Table of density and volume per atom for crystals that contain ruthenium

Below are the density and volume per atom of 9 crystals that contain ruthenium. The calculations used PBEsol as implemented in Quantum ESPRESSO. No calculation is needed for the mean atomic mass, since the formula determines it.

| crystal | structure | density (g/cm³) | volume per atom (Å³) | mean atomic mass (u) |
|---|---|---|---|---|
| NbRu4MoC6 | P-6m2 | 9.26 | 9.94 | 55.43 |
| NiRuSi4 | C2/m | 5.53 | 13.62 | 45.35 |
| NiRuGe2 | Pmc2_1 | 9.19 | 13.78 | 76.26 |
| Ti3AlRu4 | Im-3m | 8.62 | 13.84 | 71.86 |
| CoPtIrRuSi8 | Pmm2 | 7.37 | 14.49 | 64.33 |
| TiNbRu4 | F-43m | 10.06 | 14.99 | 90.84 |
| Al2Ru3 | P-6m2 | 7.79 | 15.23 | 71.43 |
| Al4CuRu | P2_1/m | 4.74 | 15.91 | 45.42 |
| Al2Ru | antifluorite | 5.25 | 16.35 | 51.68 |

Of all entries, TiNbRu4 has the highest density (10.06 g/cm³) and Al4CuRu the lowest density (4.74 g/cm³). Crystals with a higher mean atomic mass mostly have a higher density as well. Ti3AlRu4 and NbRu4MoC6 go against this tendency. Ti3AlRu4 has the higher mean atomic mass (71.86 u against 55.43 u), yet its density is lower: 8.62 g/cm³ against 9.26 g/cm³. Although its atoms are heavier, Ti3AlRu4 is the less dense of the two. Its atoms take up more room, 13.84 Å³ per atom against 9.94 Å³ for NbRu4MoC6. The 4 crystals that contain aluminium have a mean density of 6.60 g/cm³, the others a mean of 8.28 g/cm³.